For 10 crystals that contain cobalt, the net spin moment per atom and degree of spin polarisation near the Fermi level were calculated with optB88-vdW, using VASP, and are listed below. The structures used here come from a prior relaxation with PBEsol.

```
crystal              net moment per atom (μB)  degree of spin polarisation (%)
Co3Pd2PtSi3 (Amm2)                        0.1                               35
HfMnCo (Imma)                             0.4                                8
Co3Ge2 (P-6m2)                            0.4                               26
CoNi6Cu (P4/mmm)                          0.6                               71
Mn3Co3Ni2N2 (P-4m2)                       1.0                                5
Co2PtRh (P3m1)                            1.0                               26
Co2NiPd (P2_1/m)                          1.1                               74
Fe2CoNi4Pd (Pmmm)                         1.3                               53
FeCo2Pd (P2_1/m)                          1.5                               71
MnFe3Co2 (P4/mmm)                         2.0                                7
```

In this set, the degree of spin polarisation near the Fermi level does not follow the net spin moment per atom in any clear way. The 3 crystals that contain iron have a mean net spin moment per atom of 1.6 μB, the others a mean of 0.7 μB.